### Calculated electron affinity and band gap for single layers

Listed below are 14 single layers with their electron affinity and band gap. All values were calculated with rSCAN in GPAW. The calculations were done on structures that had previously been relaxed with PBE.

```
crystal     electron affinity (eV)  band gap (eV)
NbIrS4                         5.1            0.3
CrMoGe2Te6                     4.8            0.5
HfSnS4                         6.4            0.7
Sb2Te3                         4.4            0.9
As2Se3                         4.6            0.9
Sb2Se3                         4.5            1.0
Bi3SbTe6                       4.5            1.1
Bi2Te3                         4.5            1.2
Bi2Se3                         4.5            1.4
GaInSe2                        4.3            1.8
CrCl3                          5.0            2.5
CaCdCl4                        3.9            4.6
ZnCdCl4                        3.7            4.6
MgCdCl4                        3.6            4.8
```

The electron affinity and the band gap broadly run in opposite directions: the crystals with a larger electron affinity mostly have a smaller band gap. Against this tendency, CrCl3 has a larger electron affinity than Sb2Te3 (5.0 eV against 4.4 eV) and still a larger band gap (2.5 eV against 0.9 eV). The mean electron affinity is 3.7 eV among the 3 crystals that contain cadmium and 4.8 eV among the others.